## Crystals that contain sulfur compared by mean nearest-neighbour distance and density of states near the Fermi level

Here are 11 crystals that contain sulfur, each with its mean nearest-neighbour distance and density of states near the Fermi level. None of these numbers is measured. They come from r2SCAN calculations that I ran in VASP 6.6.1.

| crystal | mean nearest-neighbour distance (Å) | DOS within 0.2 eV of the Fermi level (states/eV per atom) |
|---|---|---|
| Cd4SnTe2S3 (I4mm) | 2.678 | 0.14 |
| TlFeAg2S4 (I-4) | 2.377 | 0.16 |
| WMoS6 (P4mm) | 2.209 | 0.22 |
| Cu3AsS4 (P-43m) | 2.264 | 0.27 |
| Hf5Se3S (Cm) | 2.689 | 0.43 |
| LuS (zinc blende) | 2.565 | 0.44 |
| SnS (P4_2/mmc) | 2.684 | 0.50 |
| WS2 (P4_2/mnm) | 2.375 | 0.56 |
| NiCu3Se2S2 (Cmm2) | 2.256 | 0.74 |
| Ti6FeTeS (P-6) | 2.507 | 0.90 |
| HoS (rock salt) | 2.760 | 1.61 |

Here the mean nearest-neighbour distance and the density of states near the Fermi level appear to go their own ways.